For 8 point defects in crystals that contain lutetium, PBEsol calculations in VASP yield the outward shift of the neighbours and maximum shift of a host atom shown in the table.

```
crystal     crystal structure                                                                                    defect  mean outward shift of neighbours (Å)  max. shift of a host atom (Å)
LuPd3              Cu3Au type                                                       Pd-on-Lu antisite, cell of 32 atoms                                  -0.1                          0.053
LuScNi2Sb2                R3m                                                       Sc-on-Lu antisite, cell of 24 atoms                                   0.0                          0.040
LuIr                CsCl type                                                              Ir vacancy, cell of 31 atoms                                   0.0                          0.031
LuCu5                   I-4m2  Lu-on-Cu antisite (6-fold site), −2% biaxial strain in the (001) plane, cell of 24 atoms                                   0.1                          0.195
Lu2TaNbO8                  P2                                                Lu vacancy (site 2 of 2), cell of 23 atoms                                   0.2                          0.338
LuAlNiRe                F-43m                                                       Lu-on-Re antisite, cell of 32 atoms                                   0.2                          0.203
LuNi2Si2               I4/mmm                Lu-on-Ni antisite, −1% biaxial strain in the (001) plane, cell of 25 atoms                                   0.3                          0.269
LaLuCO                    R3m                                                              Lu vacancy, cell of 27 atoms                                   0.4                          0.430
```

Crystals with a larger outward shift of the neighbours mostly have a larger maximum shift of a host atom as well. Compare the Ir vacancy in LuIr and the Pd-on-Lu antisite in LuPd3. The outward shift of the neighbours of the Ir vacancy in LuIr is larger, 0.0 Å against -0.1 Å, yet its maximum shift of a host atom of 0.031 Å is smaller than the 0.053 Å of the Pd-on-Lu antisite in LuPd3. At 0.430 Å, the maximum shift of a host atom of the Lu vacancy in LaLuCO is the largest in the set. The Ir vacancy in LuIr has the smallest, 0.031 Å.